## Crystals that contain boron, calculated formation energy, density and volume per atom

This table holds calculated formation energy, density and volume per atom for 12 crystals that contain boron. The method was r2SCAN, and the program was VASP. The column of mean atomic mass needs no calculation. The formula fixes it.

```json
[
  {"crystal": "AgSnBO4", "structure": "I-4", "mean atomic mass (u)": 43.06, "formation energy (eV/atom)": -1.609, "density (g/cm³)": 5.3, "volume per atom (Å³)": 13.39},
  {"crystal": "ZrTi3B8", "structure": "P6/mmm", "mean atomic mass (u)": 26.78, "formation energy (eV/atom)": -1.068, "density (g/cm³)": 4.9, "volume per atom (Å³)": 9.02},
  {"crystal": "Sc3InB2N6", "structure": "C2", "mean atomic mass (u)": 29.61, "formation energy (eV/atom)": -0.904, "density (g/cm³)": 3.9, "volume per atom (Å³)": 12.61},
  {"crystal": "Rb4B4Se9S3", "structure": "P1", "mean atomic mass (u)": 59.60, "formation energy (eV/atom)": -0.716, "density (g/cm³)": 3.7, "volume per atom (Å³)": 26.76},
  {"crystal": "B2PN", "structure": "Pmc2_1", "mean atomic mass (u)": 16.65, "formation energy (eV/atom)": -0.434, "density (g/cm³)": 3.2, "volume per atom (Å³)": 8.68},
  {"crystal": "Ta3B2C", "structure": "Amm2", "mean atomic mass (u)": 96.08, "formation energy (eV/atom)": -0.403, "density (g/cm³)": 13.2, "volume per atom (Å³)": 12.05},
  {"crystal": "Ga2B3AsN4", "structure": "Imm2", "mean atomic mass (u)": 30.28, "formation energy (eV/atom)": -0.347, "density (g/cm³)": 5.3, "volume per atom (Å³)": 9.47},
  {"crystal": "Ni2B", "structure": "I4/mcm", "mean atomic mass (u)": 42.73, "formation energy (eV/atom)": -0.292, "density (g/cm³)": 8.3, "volume per atom (Å³)": 8.53},
  {"crystal": "GaInBN3", "structure": "Imm2", "mean atomic mass (u)": 39.56, "formation energy (eV/atom)": -0.260, "density (g/cm³)": 6.2, "volume per atom (Å³)": 10.53},
  {"crystal": "Al3BSb2As2", "structure": "Amm2", "mean atomic mass (u)": 60.64, "formation energy (eV/atom)": -0.115, "density (g/cm³)": 4.3, "volume per atom (Å³)": 23.43},
  {"crystal": "CdB2H8", "structure": "P4_2nm", "mean atomic mass (u)": 12.92, "formation energy (eV/atom)": -0.030, "density (g/cm³)": 2.3, "volume per atom (Å³)": 9.47},
  {"crystal": "B3SbN4", "structure": "P-43m", "mean atomic mass (u)": 26.28, "formation energy (eV/atom)": 0.349, "density (g/cm³)": 5.2, "volume per atom (Å³)": 8.45}
]
```

The volume per atom is largest for Rb4B4Se9S3 and smallest for B3SbN4. The two values are 26.76 Å³ and 8.45 Å³. In most cases, where the volume per atom is larger, the mean atomic mass is higher.

Not all pairs follow the trend. CdB2H8 has a larger volume per atom than Ni2B (9.47 Å³ vs. 8.53 Å³). Its mean atomic mass is lower, though: 12.92 u vs. 42.73 u. Likewise, AgSnBO4 does not follow the tendency when set against Ta3B2C. Its volume per atom is 13.39 Å³, while Ta3B2C has 12.05 Å³. So AgSnBO4 has the larger volume per atom. Its mean atomic mass of 43.06 u is still lower than the 96.08 u of Ta3B2C.